**Minimum optical phonon frequency and mean nearest-neighbour distance of crystals of four elements, calculated values**

I computed the minimum optical phonon frequency and mean nearest-neighbour distance for 8 crystals of four elements with PET-OMat-S, using UPET, and collect the results in the following table. The mean atomic mass is not a result of my calculations. It follows directly from the formula.

```json
[
  {"crystal": "Li2MnCo3O8", "structure": "R3m", "min. optical phonon at Γ (cm⁻¹)": 189.0, "mean nearest-neighbour distance (Å)": 1.8960, "mean atomic mass (u)": 26.69},
  {"crystal": "TiVMoN3", "structure": "P3m1", "min. optical phonon at Γ (cm⁻¹)": 116.7, "mean nearest-neighbour distance (Å)": 2.0962, "mean atomic mass (u)": 39.46},
  {"crystal": "ZrHf2TaN4", "structure": "Cmmm", "min. optical phonon at Γ (cm⁻¹)": 86.8, "mean nearest-neighbour distance (Å)": 2.2400, "mean atomic mass (u)": 85.65},
  {"crystal": "Mg3CdI2N2", "structure": "Cmm2", "min. optical phonon at Γ (cm⁻¹)": 62.0, "mean nearest-neighbour distance (Å)": 2.2933, "mean atomic mass (u)": 58.39},
  {"crystal": "Li2Cu2SnS4", "structure": "I-42m", "min. optical phonon at Γ (cm⁻¹)": 61.1, "mean nearest-neighbour distance (Å)": 2.4240, "mean atomic mass (u)": 43.10},
  {"crystal": "Hf4AlInC2", "structure": "P-6m2", "min. optical phonon at Γ (cm⁻¹)": 46.0, "mean nearest-neighbour distance (Å)": 2.4719, "mean atomic mass (u)": 109.97},
  {"crystal": "Ca2ScTaO6", "structure": "I4/m", "min. optical phonon at Γ (cm⁻¹)": -148.1, "mean nearest-neighbour distance (Å)": 2.0971, "mean atomic mass (u)": 40.21},
  {"crystal": "In2B2PN3", "structure": "P3m1", "min. optical phonon at Γ (cm⁻¹)": -219.7, "mean nearest-neighbour distance (Å)": 1.7718, "mean atomic mass (u)": 40.53}
]
```

Among these crystals, the mean nearest-neighbour distance of Hf4AlInC2 is largest, at 2.4719 Å, while that of In2B2PN3 is smallest, at 1.7718 Å. Crystals with a larger mean nearest-neighbour distance mostly have a higher mean atomic mass as well. The tendency does not hold for TiVMoN3 and In2B2PN3: although the mean nearest-neighbour distance of TiVMoN3 (2.0962 Å) is larger than that of In2B2PN3 (1.7718 Å), the mean atomic mass of TiVMoN3 (39.46 u) is lower than that of In2B2PN3 (40.53 u).

The phonon frequencies in the table include a negative value. By convention this denotes an imaginary frequency, and an imaginary frequency shows that the structure is not stable as given.